## Calculated volume per atom and density of crystals of space group P-3m1 that contain silver

The values in this table are calculated volume per atom and density for 7 crystals of space group P-3m1 that contain silver, obtained with PBEsol as implemented in GPAW.

```
crystal,volume per atom (Å³),density (g/cm³)
BaAg2Se2,25.532,6.65
BaAg2S2,23.011,6.02
Y3Zn2Ag,22.175,6.31
InAg,20.344,9.09
Ag2AuCl3,20.283,7.08
Ag2Au3Pd4Sn3,17.201,12.78
BaAg2O2,16.890,7.57
```

BaAg2Se2 has the largest volume per atom, 25.532 Å³, while BaAg2O2 has the smallest, 16.890 Å³. The volume per atom and the density tend to move in opposite directions: a larger volume per atom usually goes with a lower density. BaAg2Se2 and BaAg2S2 go against this tendency. The volume per atom of BaAg2Se2 is larger (25.532 Å³ against 23.011 Å³), yet its density is higher: 6.65 g/cm³ against 6.02 g/cm³. The higher density of BaAg2Se2 compared with BaAg2S2 comes from heavier atoms. Their mean mass is 102 u against 83 u, which more than offsets the larger volume per atom of BaAg2Se2, since density is mass over volume per atom. Although their volumes per atom are close (17.201 Å³ for Ag2Au3Pd4Sn3, 16.890 Å³ for BaAg2O2), the density of Ag2Au3Pd4Sn3 is 12.78 g/cm³ and that of BaAg2O2 is 7.57 g/cm³. In BaAg2O2 16.890 Å³, BaAg2S2 23.011 Å³, BaAg2Se2 25.532 Å³, only one element changes, down its group, and the volume per atom grows with every step.